### Results for crystals of four elements: maximum zone-centre phonon frequency without LO shift, mean nearest-neighbour distance, band gap and effective hole mass

This brief records the maximum zone-centre phonon frequency without LO shift, mean nearest-neighbour distance, band gap and effective hole mass calculated for 15 crystals of four elements. All values came from PBE calculations run in VASP.

```
crystal	max. phonon at Γ, no LO shift (cm⁻¹)	mean nearest-neighbour distance (Å)	band gap (eV)	hole mass (mₑ)
Li2TaNbO6 (Amm2)	861.20	1.912	3.378	3.3
LaY3B4O12 (R32)	1230.07	1.572	4.090	1.9
LiTa2AgO6 (Cmmm)	859.19	2.095	1.650	0.9
MgTi2PbO6 (I4mm)	825.55	1.940	2.232	0.8
ScAlGa2N4 (R3m)	688.69	2.127	1.265	0.7
Mg5TeSe2S2 (I-4m2)	343.84	2.561	1.832	0.7
Ti2SnPbO6 (P4mm)	776.96	1.977	1.108	0.6
ZnPb3Se3S (R3m)	283.86	2.598	0.943	0.6
MgZnCdO3 (Imm2)	530.73	2.040	0.763	0.6
Mg3Cd3SeS5 (P3m1)	367.36	2.517	1.646	0.5
Zn2BeTeS2 (Imm2)	504.42	2.328	1.304	0.5
YScAlN3 (I4mm)	744.15	2.069	0.442	0.4
Y2Sc2InN5 (I4/mmm)	621.85	2.285	0.319	0.4
Al5GaAs4P2 (Cm)	402.67	2.426	1.430	0.2
AlGa2In3P6 (P31m)	397.83	2.433	0.848	0.2
```

LaY3B4O12 had the highest maximum zone-centre phonon frequency without LO shift, at 1230.07 cm⁻¹, and ZnPb3Se3S the lowest, at 283.86 cm⁻¹. In general, the maximum zone-centre phonon frequency without LO shift was lower where the mean nearest-neighbour distance was larger. LiTa2AgO6 and Ti2SnPbO6 went against this tendency. LiTa2AgO6 had the larger mean nearest-neighbour distance (2.095 Å against 1.977 Å), yet its maximum zone-centre phonon frequency without LO shift (859.19 cm⁻¹) was higher than that of Ti2SnPbO6 (776.96 cm⁻¹). For the 3 entries that contain selenium, the mean maximum zone-centre phonon frequency without LO shift came to 331.69 cm⁻¹. For the others it came to 703.61 cm⁻¹.